Calculated values of the mean nearest-neighbour distance and surface energy for 20 films that contain boron are summarized below. The calculations used PET-OMAD-S as implemented in UPET 0.3.1.

| crystal | crystal structure | film | mean nearest-neighbour distance (Å) | surface energy (J/m²) |
|---|---|---|---|---|
| InB2Sb3(100) | Imm2 | 7.9 Å | 2.341 | 0.657 |
| Al3InBAs5(11-20) | R3m | 5.9 Å | 2.324 | 0.526 |
| HfTaB2(110) | P4/mmm | 9.3 Å | 2.293 | 2.121 |
| Re2B(101) | I4/mcm | 8.7 Å | 2.269 | 3.378 |
| GaBSb2(11-20) | R3m | 6.0 Å | 2.228 | 0.470 |
| GaBSbAs(11-20) | R3m | 3.8 Å | 2.159 | 0.649 |
| B2SbAs(11-20) | R3m | 8.9 Å | 2.086 | 1.285 |
| WB(110) | I4_1/amd | 5.5 Å | 2.066 | 2.774 |
| BAs(110) | zinc blende | 6.8 Å | 2.018 | 1.611 |
| V3B2(100) | P4/mbm | 5.7 Å | 2.003 | 3.938 |
| B3SbP2(11-20) | P3m1 | 10.2 Å | 1.975 | 1.350 |
| FeNiB2(010) | Pmn2_1 | 15.6 Å | 1.938 | 2.672 |
| NiB(001) | Cmcm | 10.4 Å | 1.928 | 2.648 |
| MoB2(11-20) | P6/mmm | 6.0 Å | 1.926 | 2.377 |
| YB12(001) | Fm-3m | 7.5 Å | 1.751 | 3.350 |
| ScBN2(001) | C2/m | 4.9 Å | 1.658 | 0.545 |
| B2CS(11-20) | R3m | 8.7 Å | 1.642 | 1.190 |
| B2PN(11-20) | R3m | 8.7 Å | 1.634 | 0.722 |
| AlBN2(11-20) | P3m1 | 10.0 Å | 1.598 | 0.938 |
| BN(110) | zinc blende | 14.0 Å | 1.532 | 3.047 |

The data give no clear sign that the mean nearest-neighbour distance depends on the surface energy.